For 8 crystals of two elements, the table reports the volume per atom and maximum zone-centre phonon frequency without LO shift, computed at the MACE-MPA-0 level in MACE. The column of mean atomic mass is computed from composition, not from the calculations.

```
crystal     structure  volume per atom (Å³)  max. phonon at Γ, no LO shift (cm⁻¹)  mean atomic mass (u)
Zn3N2          I4/mmm                  12.0                                   626                  44.8
AlN         rock salt                   8.3                                   412                  20.5
Hg3P2        P4_2/nmc                  25.6                                   320                 132.7
SiGe         wurtzite                  21.9                                   320                  50.4
LiGd        CsCl type                  26.1                                   292                  82.1
YPt3       Cu3Au type                  17.8                                   180                 168.5
TaW              Cmme                  17.1                                   176                 182.4
Rb2S     antifluorite                  39.9                                   131                  67.7
```

The mean atomic mass and the maximum zone-centre phonon frequency without LO shift broadly move in opposite directions: where the mean atomic mass is higher, the maximum zone-centre phonon frequency without LO shift is usually lower. One case that departs from this is Hg3P2, whose mean atomic mass of 132.7 u exceeds the 67.7 u of Rb2S, while its maximum zone-centre phonon frequency without LO shift of 320 cm⁻¹ is higher than the 131 cm⁻¹ of Rb2S. Of the crystals listed, Zn3N2 has the highest maximum zone-centre phonon frequency without LO shift (626 cm⁻¹) and Rb2S the lowest (131 cm⁻¹).